**Table of band gaps: crystals that contain chlorine**

We calculated band gaps for 6 crystals that contain chlorine with r2SCANh, running VASP. The values follow. Relaxation of the structures was done earlier, with PBE. The mean atomic mass column follows directly from each formula.

```
crystal            mean atomic mass (u)  band gap (eV)
Mn2BiCl (P-6m2)                      89           0.48
Ag2ClF (P4/mmm)                      68           1.59
CuCl (wurtzite)                      49           1.87
AlCl3 (R-3c)                         33           4.59
K2ClF (P4/mmm)                       33           6.54
Li4AgCl5 (I4/mmm)                    31           3.17
```

Crystals with a higher mean atomic mass mostly have a smaller band gap. An exception is K2ClF. Its mean atomic mass, 33 u, is higher than that of Li4AgCl5, 31 u, but its band gap, 6.54 eV, is larger than the 3.17 eV of Li4AgCl5.